This table gives the mean nearest-neighbour distance, minimum optical phonon frequency and Debye temperature of 10 crystals that contain nickel. The figures were calculated, using MACE-MPA-0 within MACE.

\begin{tabular}{lrrr}
\hline
crystal & mean nearest-neighbour distance (Å) & min. optical phonon at Γ (cm⁻¹) & elastic Debye temperature (K) \\
\hline
In2Ni (I4/mcm) & 2.736 & 82 & 254 \\
NiCu5Sn2 (Pmm2) & 2.627 & 86 & 290 \\
InCo2Ni (Cmmm) & 2.637 & -68 & 341 \\
Ni2RuSi6 (P-3m1) & 2.372 & 62 & 345 \\
NiCuIr2 (I4/mmm) & 2.622 & 106 & 347 \\
Ni7Si2Ge2 (P3m1) & 2.336 & 52 & 369 \\
Fe2CoNi (Pmm2) & 2.486 & 128 & 390 \\
VCo2NiSi2 (P2\_1/m) & 2.311 & 112 & 483 \\
MnFe3Ni8 (C2/m) & 2.498 & 124 & 502 \\
CaNiO2 (R-3m) & 2.225 & 168 & 635 \\
\hline
\end{tabular}

Of the crystals listed, CaNiO2 has the highest Debye temperature (635 K) and In2Ni the lowest (254 K). The mean nearest-neighbour distance and the Debye temperature tend to move in opposite directions: a larger mean nearest-neighbour distance mostly goes with a lower Debye temperature. The trend does not hold for MnFe3Ni8 and Ni7Si2Ge2. Although the mean nearest-neighbour distance of MnFe3Ni8 is larger (2.498 Å against 2.336 Å), its Debye temperature of 502 K is higher than the 369 K of Ni7Si2Ge2. The phonon frequencies are listed below. Bear in mind that a negative value represents an imaginary frequency, so a structure with one is not stable in this form.